For 12 crystals of two elements, the table gives the cohesive energies. The calculations used r2SCAN as implemented in VASP 6.6.1. Structural relaxation had been done with r2SCAN+D3(BJ) before these calculations. Unlike the other columns, the mean atomic mass comes from the formula, not from the calculations.

| crystal | mean atomic mass (u) | cohesive energy (eV/atom) |
|---|---|---|
| GeS2 (P4_2/nmc) | 45.6 | 3.613 |
| SiS2 (Ibam) | 30.7 | 4.279 |
| SiO2 (CdI2 type) | 20.0 | 6.108 |
| InS (R3m) | 73.4 | 3.378 |
| CS2 (rutile) | 25.4 | 4.205 |
| SO2 (Aea2) | 21.4 | 3.883 |
| SiS2 (CdI2 type) | 30.7 | 4.145 |
| InSe (R3m) | 96.9 | 3.142 |
| GeO2 (CdI2 type) | 34.9 | 4.796 |
| CO2 (rutile) | 14.7 | 5.756 |
| SiSe2 (CdI2 type) | 62.0 | 3.618 |
| SiS2 (P4_2/nmc) | 30.7 | 4.207 |

In general, a higher mean atomic mass goes with a lower cohesive energy, with some exceptions. An exception is GeO2. Its mean atomic mass is higher than that of SO2 (34.9 u against 21.4 u), but its cohesive energy is higher: 4.796 eV/atom against 3.883 eV/atom. Crystals that contain oxygen (4 of them) have a mean cohesive energy of 5.136 eV/atom, compared with 3.823 eV/atom for the others. Going down the group, the cohesive energy drops step by step: SiO2 6.108 eV/atom, SiS2 (CdI2 type) 4.145 eV/atom, SiSe2 3.618 eV/atom.